### Calculated volume per atom, density and formation energy of crystals that contain platinum

This page collects calculated volume per atom, density and formation energy for 7 crystals that contain platinum. The calculations were carried out in SIESTA at the BLYP level. The mean atomic mass column is obtained from the formula alone, not from the calculations.

```
crystal	volume per atom (Å³)	density (g/cm³)	formation energy (eV/atom)	mean atomic mass (u)
La3Pt2 (R-3)	29.57	9.061	-1.09	161
La2ZnPt (P4/mmm)	26.91	8.303	-0.78	135
Ca2ZnPt (Amm2)	25.76	5.489	-0.87	85
Y2ZnPt (P4/mmm)	22.66	8.030	-0.95	110
MnCoNiPt (Pmmm)	13.38	11.407	-0.17	92
MnFeCo2Ni2Pt2 (Pmmm)	13.24	11.537	-0.16	92
FeCoNiPt (Pmmm)	13.06	11.719	-0.15	92
```

Of all crystals in the table, La3Pt2 has the lowest formation energy (-1.09 eV/atom) and FeCoNiPt the highest (-0.15 eV/atom). Volume per atom and formation energy tend to run in opposite directions: where the volume per atom is larger, the formation energy is mostly lower. An exception is found for La2ZnPt and Y2ZnPt: the volume per atom of La2ZnPt is larger (26.91 Å³ against 22.66 Å³), yet its formation energy is higher (-0.78 eV/atom against -0.95 eV/atom). A mean formation energy of -0.16 eV/atom is found for the 3 crystals that contain nickel, compared with -0.92 eV/atom for the rest.